**Calculated longitudinal speed of sound and mean nearest-neighbour distance of crystals of space group Fm-3m**

The longitudinal speed of sound and mean nearest-neighbour distance of 9 crystals of space group Fm-3m were calculated with WC by means of SIESTA. The values are reported in the table below.

```
crystal     longitudinal speed of sound (km/s)  mean nearest-neighbour distance (Å)
KLaTi2O6                                  8.22                               2.1043
Ba2ZrSnO6                                 6.50                               2.2560
BaSrHf2O6                                 6.36                               2.2354
K2TaBiO6                                  6.20                               2.1741
TaFe3                                     5.48                               2.5303
Ca6Sb2AsN                                 5.14                               2.6605
Cs2AgAsBr6                                3.12                               2.9098
Cs2InAgBr6                                3.02                               2.9474
Cs2AgBiBr6                                2.86                               3.0118
```

The longitudinal speed of sound and the mean nearest-neighbour distance are broadly related in the opposite sense, a higher longitudinal speed of sound usually going with a smaller mean nearest-neighbour distance. Comparison of Ba2ZrSnO6 with K2TaBiO6 shows a departure from this pattern. The longitudinal speed of sound of Ba2ZrSnO6 is higher (6.50 km/s compared with 6.20 km/s), whereas its mean nearest-neighbour distance is larger (2.2560 Å compared with 2.1741 Å). At one end of the range lies KLaTi2O6, with a longitudinal speed of sound of 8.22 km/s, and at the other end lies Cs2AgBiBr6, with a longitudinal speed of sound of 2.86 km/s.